Formation energies of crystals that contain tantalum

The following table summarizes the formation energies of 12 crystals that contain tantalum, as calculated with GPAW at the r2SCAN+D3(BJ) level. The mean atomic mass is included for reference and is derived from the chemical formula rather than from the calculations.

| crystal | structure | formation energy (eV/atom) | mean atomic mass (u) |
|---|---|---|---|
| Ti2TaReS8 | P2/m | -1.2086 | 59.9 |
| YTaSe4 | P-6m2 | -1.0314 | 97.6 |
| TaAlSe2S2 | Pm | -1.0163 | 71.7 |
| YTaSe3S3 | Pm | -1.1202 | 75.4 |
| TaInSe2S2 | Pm | -0.8354 | 86.3 |
| TaPt2Te3Se3 | P3m1 | -0.4626 | 132.3 |
| TaNbS4 | Cm | -1.2937 | 67.0 |
| TaPt2SnS8 | P2/m | -0.6409 | 78.9 |
| TaW3TeS7 | Cm | -0.9533 | 90.4 |
| TaNbW2S8 | Pmm2 | -1.1345 | 74.8 |
| YTaS6 | Pm | -1.2659 | 57.8 |
| TaGaSe2S2 | Pm | -0.8358 | 78.8 |

- The formation energy ranges from -1.2937 eV/atom for TaNbS4 to -0.4626 eV/atom for TaPt2Te3Se3.
- On the whole, crystals with a higher mean atomic mass are found to have a higher formation energy.
- This tendency does not hold for YTaSe4 and TaPt2SnS8. Although YTaSe4 has the higher mean atomic mass of the two (97.6 u against 78.9 u), its formation energy, -1.0314 eV/atom, is lower than that of TaPt2SnS8, -0.6409 eV/atom.
- The formation energy rises consistently along the series TaAlSe2S2 -1.0163 eV/atom, TaGaSe2S2 -0.8358 eV/atom, TaInSe2S2 -0.8354 eV/atom, in which one element is exchanged for the one below it in the same group.